# Table of volume per atom and density for crystals of the WC type

The table below lists the volume per atom and density of 9 crystals of the WC type, which we calculate with LDA in VASP. We take the mean atomic mass from the formula, not from the calculations.

| crystal | volume per atom (Å³) | mean atomic mass (u) | density (g/cm³) |
|---|---|---|---|
| LiRh | 12.49 | 54.9 | 7.30 |
| YSc | 26.26 | 66.9 | 4.23 |
| OsMo | 14.39 | 143.1 | 16.51 |
| YTe | 27.62 | 108.3 | 6.51 |
| MgO | 9.24 | 20.2 | 3.62 |
| ScZr | 22.03 | 68.1 | 5.13 |
| NbTe | 20.60 | 110.3 | 8.89 |
| ReTc | 14.11 | 141.6 | 16.66 |
| HgW | 17.29 | 192.2 | 18.46 |

For density, the values run between 3.62 g/cm³ for MgO and 18.46 g/cm³ for HgW. Most crystals that have a higher density also show a higher mean atomic mass.

Compare LiRh with ScZr: LiRh has the higher density, 7.30 g/cm³ against 5.13 g/cm³, while its mean atomic mass of 54.9 u is lower than the 68.1 u of ScZr. ScZr is less dense than LiRh even though its atoms are heavier. The reason is that they take up more room: 22.03 Å³ per atom against 12.49 Å³.